The table covers 6 sheets that contain antimony. For each one it lists the layer spacing, band gap and mean nearest-neighbour distance, as calculated in SIESTA 5.4.2 with vdW-DF-C09.

| crystal | form | layer spacing (Å) | band gap (eV) | mean nearest-neighbour distance (Å) |
|---|---|---|---|---|
| InSbSe3 | 2 layers | 9.33 | 0.000 | 2.78 |
| NiSb2Te4 | 2 layers | 13.32 | 0.000 | 2.86 |
| BiSbSe3 | parallel, Se over a deeper Se | 9.53 | 0.415 | 2.88 |
| ScSbTe2Se | 3 layers | 9.96 | 0.000 | 2.89 |
| Sb2Te2Se | 2 layers | 9.90 | 0.389 | 2.98 |
| BiSbTe3 | 2 layers | 10.18 | 0.497 | 3.06 |

On the whole, band gap and mean nearest-neighbour distance move in the same direction here. Crystals with a larger band gap mostly show a larger mean nearest-neighbour distance. The tendency does not hold everywhere. Take BiSbSe3 and ScSbTe2Se: BiSbSe3 has the larger band gap, 0.415 eV against 0.000 eV, but its mean nearest-neighbour distance of 2.88 Å is smaller than the 2.89 Å of ScSbTe2Se.